# Computed mean nearest-neighbour distance, formation energy and minimum direct gap of selected crystals of space group Pm that contain oxygen

For 11 crystals of space group Pm that contain oxygen, the mean nearest-neighbour distance, formation energy and minimum direct gap given below were obtained from LDA calculations performed in SIESTA 5.4.2. Mean atomic masses were determined from the formulas and are not computed results.

```
crystal    mean nearest-neighbour distance (Å)  formation energy (eV/atom)  minimum direct gap (eV)  mean atomic mass (u)
Ta3NbO10                                1.9172                       -3.20                      2.4                 56.84
MgCdSn2O4                               2.0705                       -1.68                      1.1                 54.77
WSnO5                                   1.8965                       -2.20                      0.8                 54.65
ZrWO5                                   1.8860                       -3.10                      0.8                 50.72
TaVO5                                   1.8144                       -2.98                      1.2                 44.56
TaV2SbO10                               1.8001                       -2.44                      1.6                 40.33
Be3CdO4                                 1.6518                       -2.38                      1.9                 25.43
ZnBe3O4                                 1.6645                       -2.65                      3.9                 19.55
Li2H2SeO                                1.4770                       -1.21                      2.7                 18.48
MgBe3O4                                 1.6568                       -2.94                      5.6                 14.42
Li2H2SO                                 1.4335                       -1.34                      3.2                 10.66
```

- The data show a tendency for the mean nearest-neighbour distance to be larger in crystals whose mean atomic mass is higher.
- Ta3NbO10 and MgCdSn2O4 depart from this tendency. Ta3NbO10 has the higher mean atomic mass (56.84 u against 54.77 u), yet its mean nearest-neighbour distance (1.9172 Å) is smaller than that of MgCdSn2O4 (2.0705 Å).
- The mean nearest-neighbour distance ranges from 1.4335 Å for Li2H2SO to 2.0705 Å for MgCdSn2O4.

Calculations of this kind do not establish whether all of these crystals can be made, and some of them exist only on paper.